# Computed electron affinity, mean nearest-neighbour distance, ionisation energy and minimum direct gap across films that contain thallium

The table lists the electron affinity, mean nearest-neighbour distance, ionisation energy and minimum direct gap of 10 films that contain thallium, calculated with PBE in GPAW 26.7.0.

| crystal | crystal structure | film | electron affinity (eV) | mean nearest-neighbour distance (Å) | ionisation energy (eV) | minimum direct gap (eV) |
|---|---|---|---|---|---|---|
| TlAs(110) | – | 9 Å, As at the surface | 4.40 | 2.719 | 4.687 | 0.3 |
| GaTlTeSe(100) | P4/mbm | 4.2 Å | 4.39 | 2.723 | 5.361 | 1.1 |
| TaTlS3(010) | Pnma | 7.1 Å | 3.94 | 2.417 | 5.989 | 2.1 |
| CsTl2I3(110) | – | 10 Å, Tl at the surface | 3.83 | 3.758 | 5.596 | 2.1 |
| TlBiSeS(100) | C2/m | 7.5 Å | 3.48 | 2.932 | 4.393 | 1.2 |
| CsTlI2(110) | – | 11 Å, Tl at the surface | 3.04 | 3.557 | 5.796 | 2.8 |
| CsTl2Cl3(001) | – | 11 Å, Tl at the surface | 2.83 | 3.264 | 6.183 | 3.4 |
| TlI(001) | – | 8 Å, Tl at the surface | 2.77 | 3.219 | 5.767 | 3.0 |
| InTlI2(010) | – | 12 Å, Tl at the surface | 2.62 | 3.375 | 3.997 | 1.6 |
| TlBr(001) | rock salt | 6.8 Å | 2.49 | 3.116 | 5.498 | 3.0 |

Where the ionisation energy is higher, the minimum direct gap is mostly larger too. TaTlS3(010) and TlBr(001) run against this: TaTlS3(010) has the higher ionisation energy (5.989 eV against 5.498 eV), yet its minimum direct gap is smaller, 2.1 eV against 3.0 eV. Crystals that contain caesium (3 in the table) average 5.858 eV in ionisation energy, and the rest 5.099 eV.